Calculated mean nearest-neighbour distance and density of 16 crystals with the rock-salt structure are given below. Method: optB88-vdW. Program: CP2K. The mean atomic mass is not a calculated result. It follows from the formula.

| crystal | mean nearest-neighbour distance (Å) | density (g/cm³) | mean atomic mass (u) |
|---|---|---|---|
| TaSi | 2.58 | 10.106 | 104.52 |
| TaC | 2.23 | 14.370 | 96.48 |
| RbH | 2.98 | 2.712 | 43.24 |
| CsF | 3.03 | 4.555 | 75.95 |
| RbI | 3.67 | 3.569 | 106.18 |
| MgSe | 2.77 | 4.033 | 51.64 |
| TaN | 2.20 | 15.175 | 97.48 |
| ZnS | 2.56 | 4.821 | 48.72 |
| VC | 2.08 | 5.774 | 31.48 |
| NbC | 2.25 | 7.608 | 52.46 |
| SrS | 3.02 | 3.616 | 59.84 |
| GeS | 2.76 | 4.156 | 52.34 |
| HgSe | 2.92 | 9.332 | 139.78 |
| TiAs | 2.61 | 5.763 | 61.39 |
| LiBr | 2.74 | 3.497 | 43.42 |
| AlAs | 2.67 | 4.452 | 50.95 |

The largest mean nearest-neighbour distance belongs to RbI, at 3.67 Å. The smallest belongs to VC, at 2.08 Å. The table shows a tendency toward a lower density in crystals with a larger mean nearest-neighbour distance. The tendency does not hold for CsF and LiBr. Although the mean nearest-neighbour distance of CsF (3.03 Å) is larger than that of LiBr (2.74 Å), its density (4.555 g/cm³) is higher than that of LiBr (3.497 g/cm³). TaSi and ZnS have nearly the same mean nearest-neighbour distance (2.58 Å and 2.56 Å) but clearly different densities (10.106 g/cm³ and 4.821 g/cm³). With only one element changing down its group, the mean nearest-neighbour distance does not move monotonically (VC 2.08 Å, NbC 2.25 Å, TaC 2.23 Å).